The minimum direct gaps reported here for 10 crystals of space group R3m that contain sulfur are calculated values. I obtained them with HSE06, as implemented in VASP, and list them in the table. All calculations start from structures that I relaxed previously with PBE. The mean atomic mass column requires no calculation, as it is determined by the formula of each crystal.

```
crystal	mean atomic mass (u)	minimum direct gap (eV)
Mg2Zn3S5	41	3.48
ZnBe3Te2S2	51	2.57
ScAgS2	54	3.08
Cu3AuSO	73	2.47
MgPbS2	74	2.45
BaMgTeS	80	2.54
KLaTeS	84	2.98
MgPbSeS	86	1.73
Zn5Cd2Te6S	96	1.09
HgPbTeS	142	0.56
```

Crystals with a larger minimum direct gap tend to have a lower mean atomic mass, although the trend is not strict. An exception is KLaTeS: its minimum direct gap of 2.98 eV is larger than that of Cu3AuSO (2.47 eV), but its mean atomic mass is higher, 84 u compared with 73 u. In this set, the minimum direct gap is largest for Mg2Zn3S5 and smallest for HgPbTeS, at 3.48 eV and 0.56 eV respectively.